**Computed elastic constant C12 and elastic constant C11 for a set of crystals of space group P-6m2**

We calculate the elastic constant C12 and elastic constant C11 of 12 crystals of space group P-6m2 with PBE, using CP2K, and collect the results in the table below. You do not need a calculation for the mean atomic mass, since the formula already gives it.

| crystal | C12 (GPa) | C11 (GPa) | mean atomic mass (u) |
|---|---|---|---|
| TaNbP2 | 112.64 | 279.48 | 84 |
| Ge3Sn | 31.04 | 98.30 | 84 |
| SiGe3 | 35.24 | 140.11 | 61 |
| Ni2SeS | 120.22 | 163.39 | 57 |
| KSn2AsBr2 | 21.30 | 38.37 | 85 |
| ScGaIn2O6 | 142.43 | 249.03 | 44 |
| TaNbN2 | 200.70 | 610.53 | 75 |
| Al4AsPS3 | 70.44 | 150.97 | 34 |
| LaScO3 | 96.90 | 150.99 | 46 |
| Ti2BrN | 71.77 | 269.12 | 47 |
| HfNbN2 | 167.25 | 504.57 | 75 |
| HfMoN2 | 169.20 | 511.84 | 76 |

The elastic constant C11 is highest for TaNbN2, at 610.53 GPa, and lowest for KSn2AsBr2, at 38.37 GPa. Sort the table by elastic constant C12, and the elastic constant C11 mostly increases along with it. Ni2SeS and Ti2BrN go against the tendency. The elastic constant C12 of Ni2SeS is higher (120.22 GPa, compared with 71.77 GPa), and still its elastic constant C11 is lower: 163.39 GPa compared with 269.12 GPa. The mean elastic constant C11 is 474.01 GPa for the 4 crystals that contain nitrogen and 158.83 GPa for the rest. These calculations do not tell us whether all of these crystals can be made. Some of them exist only on paper.